Maximum zone-centre phonon frequency without LO shift and transverse speed of sound of crystals of three elements, calculated values

This entry collects the maximum zone-centre phonon frequency without LO shift and transverse speed of sound of 11 crystals of three elements. The values are results of r2SCAN calculations performed with the unnamed plane-wave code.

| crystal | structure | max. phonon at Γ, no LO shift (cm⁻¹) | transverse speed of sound (km/s) |
|---|---|---|---|
| Na6BiSb | P-6m2 | 198.67 | 2.0 |
| TaNb2Ru3 | P4/mmm | 213.90 | 2.3 |
| In2AsP | R-3m | 217.89 | 2.4 |
| NbRuSi | half-Heusler | 259.73 | 2.8 |
| Mg7ZnSe8 | Cmmm | 326.47 | 3.2 |
| SrMgSi | P-6m2 | 340.29 | 3.0 |
| Al2AsP | P3m1 | 462.35 | 3.9 |
| HfNb3N4 | P-6m2 | 649.51 | 4.5 |
| MgSnN2 | P3m1 | 676.09 | 3.5 |
| Si10GeC | Cm | 683.46 | 5.2 |
| TiSiO4 | F-43m | 1094.09 | 3.8 |

As a rule, the maximum zone-centre phonon frequency without LO shift and the transverse speed of sound rise together in this table, although individual crystals may depart from this. An exception is found in MgSnN2 and Al2AsP. The maximum zone-centre phonon frequency without LO shift of MgSnN2 is higher (676.09 cm⁻¹ against 462.35 cm⁻¹), but its transverse speed of sound, at 3.5 km/s, is lower than that of Al2AsP, at 3.9 km/s. With respect to maximum zone-centre phonon frequency without LO shift, MgSnN2 and Si10GeC are almost alike, at 676.09 cm⁻¹ and 683.46 cm⁻¹. With respect to transverse speed of sound, they are not: 3.5 km/s against 5.2 km/s. At the upper end of the range in transverse speed of sound stands Si10GeC, with 5.2 km/s. At the lower end stands Na6BiSb, with 2.0 km/s.